Data set on crystals of space group Fmm2: formation energy and mean nearest-neighbour distance

In the table, 11 crystals of space group Fmm2 are listed together with their formation energy and mean nearest-neighbour distance, obtained from SevenNet-0 calculations performed in SevenNet. Unlike the other columns, the mean atomic mass is obtained directly from the composition.

```
crystal,mean atomic mass (u),formation energy (eV/atom),mean nearest-neighbour distance (Å)
K2Au2I3Cl3,95.92,-0.9330,2.643
Ba6Sr6Pb4S3O,114.53,-1.1271,2.977
Hf3SnO8,65.18,-3.0461,2.050
V5W3Ge,97.65,-0.1748,2.545
CdRh2GePb2,134.21,-0.1509,2.753
Si3GeO8,23.74,-2.5135,1.625
W3Si5Ge,84.95,-0.3350,2.624
Ba6Sr6Pb4SO3,112.93,-1.3462,2.874
La3Fe4Ir4B6,86.70,-0.5267,2.261
CdRh2Pb3,156.64,-0.1218,2.855
HfSi2SnO8,40.11,-2.5507,1.725
```

When the crystals are compared in pairs, the one with the higher formation energy usually also has the higher mean atomic mass. This does not hold for W3Si5Ge compared with Ba6Sr6Pb4SO3. With a higher formation energy, -0.3350 eV/atom versus -1.3462 eV/atom, W3Si5Ge nonetheless has a lower mean atomic mass, 84.95 u versus 112.93 u. V5W3Ge and Ba6Sr6Pb4S3O likewise depart from the tendency. The formation energy of V5W3Ge is higher (-0.1748 eV/atom versus -1.1271 eV/atom), but its mean atomic mass of 97.65 u is lower than the 114.53 u obtained for Ba6Sr6Pb4S3O. The formation energies range from -3.0461 eV/atom for Hf3SnO8 to -0.1218 eV/atom for CdRh2Pb3. The mean formation energy is -2.1167 eV/atom among the 5 crystals that contain oxygen and -0.3737 eV/atom among those that do not.